### Tellurium vacancies: outward shift of the neighbours and density of states near the Fermi level

This entry collects calculated values of the outward shift of the neighbours and density of states near the Fermi level for 10 tellurium vacancies. All calculations were carried out in VASP at the PBEsol level.

```
crystal,crystal structure,defect,mean outward shift of neighbours (Å),DOS within 0.4 eV of the Fermi level (states/eV per atom)
Te,Pm-3m,"Te vacancy, cell of 31 atoms",0.051,0.6
CdSnTe2,R-3m,"Te vacancy, cell of 27 atoms",-0.116,0.3
Nb3Te4,P6_3/m,"Te vacancy (6-fold site), cell of 27 atoms",-0.010,0.4
LaYTe6,–,"Te vacancy (next to 2 La and 4 Te), sheet, cell of 31 atoms",0.000,0.2
BaPd2TeC,P4mm,"Te vacancy, cell of 29 atoms",-0.028,0.5
Y2TeSe,R-3m,"Te vacancy, cell of 27 atoms",-0.088,0.5
TiBeTeC,R3m,"Te vacancy, cell of 27 atoms",0.127,0.5
Sn4Te3SeS4,Cm,"Te vacancy (site 2 of 3), cell of 23 atoms",0.088,0.2
GaTe,rock salt,"Te vacancy, cell of 31 atoms",0.092,0.4
InTe,rock salt,"Te vacancy, cell of 31 atoms",-0.272,0.4
```

Among the crystals listed, the Te vacancy in TiBeTeC has the largest outward shift of the neighbours, at 0.127 Å, and the Te vacancy in InTe the smallest, at -0.272 Å. The values of the outward shift of the neighbours and of the density of states near the Fermi level appear largely unrelated in the present selection.